# Calculated densities of states near the Fermi level of crystals that contain molybdenum

Calculated values of densities of states near the Fermi level follow for 7 crystals that contain molybdenum. Method: rev-vdW-DF2. Program: Quantum ESPRESSO. The column of mean atomic mass needs no calculation, only the formula.

```
crystal            mean atomic mass (u)  DOS within 0.2 eV of the Fermi level (states/eV per atom)
PtMoSnS6 (P3m1)                    66.9                                                       0.17
TaMoO4 (Pm)                        56.8                                                       0.31
TaMoS4 (Pm)                        67.5                                                       0.45
TaMoTe2Se2 (P3m1)                 115.0                                                       0.52
TaMoSe4 (Pm)                       98.8                                                       0.55
TaMoTe4 (Pm)                      131.2                                                       0.59
WMoBr2N2 (P-6m2)                   77.9                                                       0.87
```

A higher mean atomic mass tends to go with a higher density of states near the Fermi level, though not in every case. Not every pair follows the tendency. TaMoTe2Se2 has a higher mean atomic mass than WMoBr2N2 (115.0 u and 77.9 u), but its density of states near the Fermi level is lower (0.52 states/eV per atom and 0.87 states/eV per atom).